Calculated mean nearest-neighbour distance and elastic constant C33 of crystals of space group P-4m2

The table lists the mean nearest-neighbour distance and elastic constant C33 of 10 crystals of space group P-4m2. All values were calculated with EAM in LAMMPS.

```
crystal,mean nearest-neighbour distance (Å),C33 (GPa)
Fe2Co3Pd3,2.59,216
Fe2Co3Ni3,2.51,193
AlFeCu3Pd3,2.66,159
Fe2Co3Pt3,2.57,229
FeCo2Ni4Pt,2.50,209
FeCo2Ni4Pd,2.51,197
Co3Ni3Cu2,2.51,219
TaW7,2.63,510
FeCo3Pt4,2.57,227
Fe2Co3Cu3,2.53,154
```

The elastic constant C33 and the mean nearest-neighbour distance show no clear relation in this table. The mean nearest-neighbour distance is largest for AlFeCu3Pd3, at 2.66 Å, and smallest for FeCo2Ni4Pt, at 2.50 Å.